## Crystals that contain titanium: calculated mean nearest-neighbour distance and formation energy

Calculated values of the mean nearest-neighbour distance and formation energy are presented for 11 crystals that contain titanium. The calculations were carried out with VASP at the PBE+rVV10L level.

```
crystal    structure  mean nearest-neighbour distance (Å)  formation energy (eV/atom)
Sr2HfTiO6       P4mm                                 2.15                       -3.32
Sr2TiRuO6       I4/m                                 2.11                       -2.57
TiRuPb2O6       I4/m                                 2.11                       -1.73
Li4TiS4        I-42m                                 2.35                       -1.37
ZrTiSe4         Imma                                 2.60                       -1.20
HfTiSe4         Imma                                 2.60                       -1.20
Ti2SeS3         P3m1                                 2.46                       -1.16
TiMoSe4         Imma                                 2.56                       -0.71
TiSnSe4         Imma                                 2.61                       -0.68
TiWTe2Se2       P3m1                                 2.62                       -0.53
TiSn2Te6       P-3m1                                 2.92                       -0.27
```

On the whole, the data show a positive tendency, with a higher formation energy mostly found alongside a larger mean nearest-neighbour distance. Sr2HfTiO6 and TiRuPb2O6 run counter to this tendency. The mean nearest-neighbour distance of Sr2HfTiO6 (2.15 Å) exceeds that of TiRuPb2O6 (2.11 Å), whereas the formation energy of Sr2HfTiO6 (-3.32 eV/atom) is lower than that of TiRuPb2O6 (-1.73 eV/atom).